14 crystals of four elements, each with its maximum zone-centre phonon frequency without LO shift and mean nearest-neighbour distance. The numbers come from my PET-OMat-S calculations in UPET 0.3.1.

```json
[
  {"crystal": "GaIn2Sb2As", "structure": "Pmn2_1", "max. phonon at Γ, no LO shift (cm⁻¹)": 226.19, "mean nearest-neighbour distance (Å)": 2.66},
  {"crystal": "In8SbAs2P5", "structure": "R3m", "max. phonon at Γ, no LO shift (cm⁻¹)": 306.47, "mean nearest-neighbour distance (Å)": 2.61},
  {"crystal": "TiNbAl2Cu4", "structure": "P4/mmm", "max. phonon at Γ, no LO shift (cm⁻¹)": 310.65, "mean nearest-neighbour distance (Å)": 2.61},
  {"crystal": "LiAlAgAu", "structure": "F-43m", "max. phonon at Γ, no LO shift (cm⁻¹)": 344.09, "mean nearest-neighbour distance (Å)": 2.76},
  {"crystal": "Al6Ni2CuPt", "structure": "P3m1", "max. phonon at Γ, no LO shift (cm⁻¹)": 369.75, "mean nearest-neighbour distance (Å)": 2.43},
  {"crystal": "Ta2Nb2WP5", "structure": "R-3m", "max. phonon at Γ, no LO shift (cm⁻¹)": 374.78, "mean nearest-neighbour distance (Å)": 2.49},
  {"crystal": "Ta2WMoP4", "structure": "Pm", "max. phonon at Γ, no LO shift (cm⁻¹)": 404.61, "mean nearest-neighbour distance (Å)": 2.49},
  {"crystal": "Ni2Ru2Si3Ge", "structure": "Pm", "max. phonon at Γ, no LO shift (cm⁻¹)": 412.44, "mean nearest-neighbour distance (Å)": 2.37},
  {"crystal": "Ga3InSbN3", "structure": "Pmm2", "max. phonon at Γ, no LO shift (cm⁻¹)": 584.93, "mean nearest-neighbour distance (Å)": 2.13},
  {"crystal": "Sc2AlBiO6", "structure": "R3", "max. phonon at Γ, no LO shift (cm⁻¹)": 632.70, "mean nearest-neighbour distance (Å)": 2.02},
  {"crystal": "LaYTi2O6", "structure": "P4/mmm", "max. phonon at Γ, no LO shift (cm⁻¹)": 678.76, "mean nearest-neighbour distance (Å)": 2.12},
  {"crystal": "MnGa2SnO6", "structure": "P-6m2", "max. phonon at Γ, no LO shift (cm⁻¹)": 683.85, "mean nearest-neighbour distance (Å)": 2.04},
  {"crystal": "Al4GaP7N12", "structure": "P3m1", "max. phonon at Γ, no LO shift (cm⁻¹)": 1008.06, "mean nearest-neighbour distance (Å)": 1.78},
  {"crystal": "Na2PH2Cl", "structure": "Pm", "max. phonon at Γ, no LO shift (cm⁻¹)": 2168.63, "mean nearest-neighbour distance (Å)": 2.10}
]
```

The mean nearest-neighbour distance and the maximum zone-centre phonon frequency without LO shift tend to move in opposite directions here. One exception: LiAlAgAu has a larger mean nearest-neighbour distance than In8SbAs2P5, 2.76 Å against 2.61 Å, but its maximum zone-centre phonon frequency without LO shift is higher, 344.09 cm⁻¹ against 306.47 cm⁻¹. For LaYTi2O6 and Na2PH2Cl the mean nearest-neighbour distance is almost equal (2.12 Å, 2.10 Å). Their maximum zone-centre phonon frequencies without LO shift differ clearly, 678.76 cm⁻¹ and 2168.63 cm⁻¹. LiAlAgAu has the largest mean nearest-neighbour distance in the table, 2.76 Å. Al4GaP7N12 has the smallest, 1.78 Å.